Minimum optical phonon frequency, effective electron mass, mean nearest-neighbour distance and maximum zone-centre phonon frequency without LO shift calculated for crystals of two elements

Here the minimum optical phonon frequency, effective electron mass, mean nearest-neighbour distance and maximum zone-centre phonon frequency without LO shift of 6 crystals of two elements are shown. Each value was calculated in the unnamed code, with r2SCAN+D3(BJ) as the method.

```
crystal  structure  min. optical phonon at Γ (cm⁻¹)  electron mass (mₑ)  mean nearest-neighbour distance (Å)  max. phonon at Γ, no LO shift (cm⁻¹)
BiI           C2/m                               21               0.204                                3.080                                132.45
BiBr          C2/m                               25               0.223                                2.940                                150.44
CdCl2         R-3m                              135               0.383                                2.639                                231.87
Rh2O3         R-3c                              202               2.766                                2.029                                635.49
SnS2     CdI2 type                              209               0.456                                2.569                                345.17
PtS2     CdI2 type                              307               0.303                                2.387                                345.72
```

Sorting by mean nearest-neighbour distance gives exactly the reverse of the order obtained by sorting by maximum zone-centre phonon frequency without LO shift. Of all crystals in the table, BiI has the largest mean nearest-neighbour distance, 3.080 Å, while Rh2O3 has the smallest mean nearest-neighbour distance, 2.029 Å.